**Results for point defects in crystals that contain titanium: change in volume per atom, distance to the site's neighbours and density of states near the Fermi level**

For 10 point defects in crystals that contain titanium, the table gives the change in volume per atom, distance to the site's neighbours and density of states near the Fermi level as calculated with PBEsol in the unnamed plane-wave code.

| crystal | crystal structure | defect | change in volume (%) | mean distance to neighbours (Å) | DOS within 0.4 eV of the Fermi level (states/eV per atom) |
|---|---|---|---|---|---|
| Ti | hcp | 5.56% Sr | 4.963 | 3.0325 | 1.31 |
| Ti5Se4 | I4/m | I-doped, cell of 27 atoms | 1.290 | 2.7594 | 0.72 |
| TiAu | P4/nmm | 6.25% Ag | -0.038 | 2.9642 | 0.59 |
| TiAl3 | Cu3Au type | Ga-doped, cell of 64 atoms | -0.069 | 2.7905 | 0.54 |
| TiB | Pnma | Mg-doped, cell of 32 atoms | 0.606 | 2.4221 | 0.52 |
| TiTaSi4 | Amm2 | Zr-doped, cell of 30 atoms | 1.767 | 2.7066 | 0.40 |
| ZrHfTiN3 | Imm2 | C-doped, cell of 30 atoms | 0.514 | 2.2037 | 0.37 |
| TiS | WC type | Mn-doped, cell of 36 atoms | -0.164 | 2.4624 | 0.36 |
| Zr2Hf2TiN5 | R3m | Sn-doped, cell of 40 atoms | 0.975 | 2.2430 | 0.34 |
| Ti3AlC2 | P6_3/mmc | V-doped, cell of 48 atoms | -0.679 | 1.9884 | 0.32 |

Of the crystals listed, Ti with 5.56% Sr has the highest density of states near the Fermi level, at 1.31 states/eV per atom, and V-doped Ti3AlC2 the lowest density of states near the Fermi level, at 0.32 states/eV per atom. Where the density of states near the Fermi level is higher, the distance to the site's neighbours is mostly larger too. An exception is I-doped Ti5Se4: its density of states near the Fermi level is higher than that of TiAu with 6.25% Ag (0.72 states/eV per atom against 0.59 states/eV per atom), yet its distance to the site's neighbours is smaller (2.7594 Å against 2.9642 Å).